The following 7 sheets that contain hafnium were calculated with r2SCAN+D3(BJ) in the unnamed plane-wave code, and the table reports their ionisation energy, mean nearest-neighbour distance and layer spacing.

```
crystal	form	ionisation energy (eV)	mean nearest-neighbour distance (Å)	layer spacing (Å)
HfTi2Se6	2 layers	5.46	2.5716	6.110
HfTiSe4	2 layers	5.57	2.5827	6.138
HfTiSe2S2	2 layers	5.78	2.5036	6.004
Hf2TiSe4S2	2 layers	5.85	2.5544	6.070
HfSe2	2 layers	5.87	2.6696	6.372
Hf3Se5S	2 layers	5.93	2.6220	6.195
Hf2SeS3	3 layers	6.34	2.5591	5.999
```

- The mean nearest-neighbour distances range from 2.5036 Å for HfTiSe2S2 to 2.6696 Å for HfSe2.
- There is a general tendency for the layer spacing to increase along with the mean nearest-neighbour distance, with some departures from it.
- Hf2SeS3 and HfTiSe2S2 run counter to this tendency. Hf2SeS3 has the larger mean nearest-neighbour distance of the two, 2.5591 Å against 2.5036 Å, but a smaller layer spacing, 5.999 Å against 6.004 Å.